Calculated maximum gap near the Fermi level and change in volume per atom of point defects in crystals that contain oxygen

Table 1 gives calculated values of maximum gap near the Fermi level and change in volume per atom for 14 point defects in crystals that contain oxygen. The calculations used PBEsol and were run in VASP 6.6.1.

```
crystal    crystal structure                                                                defect  max. gap near the Fermi level (eV)  change in volume (%)
BaSrTi2O6               Amm2                                            Ni-doped, cell of 40 atoms                               0.588                -1.675
BaTiO3                  Pmm2                      8.33% C, +1.5% biaxial strain in the (100) plane                               0.658                 2.179
CaHgSO                P6_3mc  Sc-doped, +1.6% biaxial strain in the (0001) plane, cell of 32 atoms                               0.684                -0.283
SrSnO3                  Imma                                                              16.7% Cl                               0.770                18.555
ZnSnO3                   R3c                                            Au-doped, cell of 40 atoms                               0.797                 1.745
MgZn5O6                 C222                                            Al-doped, cell of 24 atoms                               1.018                -0.129
RbCuO                 I4/mmm                                            Ag-doped, cell of 36 atoms                               1.098                 0.896
Sn2TiO4             P4_2/mbc                                            Bi-doped, cell of 28 atoms                               1.172                 5.740
AlGaO3                    Cm                                                                25% Pb                               1.431                 8.049
ZnSiO3                  Imm2                                             N-doped, cell of 30 atoms                               1.669                 0.578
ZrSn3O8                 Immm                                            In-doped, cell of 24 atoms                               1.826                 1.404
SiGeO4                  Cmmm                        3.12% N, −1% biaxial strain in the (001) plane                               2.547                 0.209
TiSi2O6                 C222                                                               16.7% N                               2.683                 2.399
SiO2                    Ima2                                                               4.17% N                               4.100                 0.434
```

Of the crystals listed, SiO2 with 4.17% N has the largest maximum gap near the Fermi level, at 4.100 eV. The smallest maximum gap near the Fermi level belongs to Ni-doped BaSrTi2O6, at 0.588 eV. Within this table, the maximum gap near the Fermi level and the change in volume per atom show no evident correlation. Crystals that contain silicon number 4 in this table. Their mean maximum gap near the Fermi level is 2.750 eV, compared with 1.004 eV for the others.